A survey of crystals that contain tellurium by calculated effective hole mass and minimum direct gap

Listed below are 15 crystals that contain tellurium, each with its effective hole mass and minimum direct gap as calculated with PBE+D3(BJ) in GPAW. Whether every one of these crystals can be made is not something these calculations reveal, and some exist only on paper.

| crystal | structure | hole mass (mₑ) | minimum direct gap (eV) |
|---|---|---|---|
| Hf3TeS5 | R3 | 0.4 | 1.13 |
| Al8Te4Se3S | P3m1 | 0.3 | 1.14 |
| Mo4Te5S3 | Pm | 2.6 | 0.92 |
| GaTe | C2/m | 0.2 | 0.79 |
| WMoTeS3 | Pmn2_1 | 0.9 | 1.23 |
| MoTeSe | Pm | 1.3 | 1.07 |
| Mo2TeSe3 | Pmc2_1 | 1.1 | 0.94 |
| MgTe | wurtzite | 0.5 | 2.60 |
| Al2TeSe | Cm | 0.4 | 1.09 |
| Ga3Te2Se | C2/m | 0.3 | 0.78 |
| AlPTe2S2 | C2 | 0.8 | 0.45 |
| Bi2Sb2Te4SeS | Cm | 0.1 | 0.30 |
| Mo2TeSe2S | P-3m1 | 2.1 | 0.82 |
| Mo4Te3S5 | Cm | 1.1 | 0.91 |
| CeTeO | half-Heusler | 1.2 | 0.75 |

No clear connection between the minimum direct gap and the effective hole mass appears in these data. Between Bi2Sb2Te4SeS and Mo4Te5S3 lies the full spread in effective hole mass, from 0.1 mₑ to 2.6 mₑ. Averaged over the 6 crystals that contain molybdenum, the effective hole mass comes to 1.5 mₑ, while the others average 0.5 mₑ. Similar in minimum direct gap (0.92 eV and 0.91 eV), the crystals Mo4Te5S3 and Mo4Te3S5 nonetheless differ markedly in effective hole mass, at 2.6 mₑ and 1.1 mₑ.